Change in volume per atom, maximum gap near the Fermi level and distance to the site's neighbours for a set of point defects in crystals that contain silicon

We computed the change in volume per atom, maximum gap near the Fermi level and distance to the site's neighbours of 17 point defects in crystals that contain silicon with PBE in GPAW 26.7.0. The values are listed below.

| crystal | crystal structure | defect | change in volume (%) | max. gap near the Fermi level (eV) | mean distance to neighbours (Å) |
|---|---|---|---|---|---|
| Si3N4 | I-43d | 8.33% Al | 1.53 | 3.90 | 1.87 |
| SiO2 | C2 | Ag-doped, cell of 24 atoms | -2.06 | 3.46 | 1.98 |
| Si3Ge3N8 | Cc | In-doped, cell of 28 atoms | 2.99 | 2.82 | 2.06 |
| SiC | wurtzite | Ga-doped, cell of 36 atoms | 1.29 | 2.26 | 2.03 |
| ZnSiH6 | Imma | F-doped, cell of 32 atoms | 1.06 | 1.53 | 1.73 |
| Si4SnC5 | P3m1 | Al-doped, cell of 40 atoms | -1.91 | 1.04 | 1.98 |
| Si3Sn2C5 | P3m1 | N-doped, cell of 30 atoms | -0.20 | 0.86 | 2.00 |
| Si4Ge | Cm | P-doped, cell of 30 atoms | -0.72 | 0.63 | 2.38 |
| Si | diamond | Al-doped, cell of 32 atoms | 0.79 | 0.54 | 2.44 |
| Si2Ge | P-3m1 | As-doped, cell of 24 atoms | -0.20 | 0.38 | 2.48 |
| SiGe3O8 | P2/m | 12.5% F | 7.94 | 0.34 | 2.24 |
| Si5Ge3 | Pm | 8.33% As | -0.16 | 0.30 | 2.47 |
| SiGe | Amm2 | 6.25% Al, −1.2% biaxial strain in the (100) plane | 0.29 | 0.27 | 2.45 |
| Si11Ge | P3m1 | B-doped, cell of 48 atoms | -1.94 | 0.26 | 2.11 |
| Si5Ge7 | Cm | 6.67% P | 0.17 | 0.26 | 2.42 |
| Si2GeC | I-42d | As-doped, cell of 32 atoms | -0.40 | 0.24 | 2.42 |
| Cd4SiSnO8 | F-43m | 25% In | 1.18 | 0.20 | 2.28 |

At the two ends of the range in change in volume per atom are SiGe3O8 with 12.5% F, with 7.94 %, and Ag-doped SiO2, with -2.06 %. The maximum gap near the Fermi level does not follow the change in volume per atom in any obvious way here. The mean change in volume per atom is 2.35 % for the 3 crystals that contain oxygen and 0.19 % for all other entries.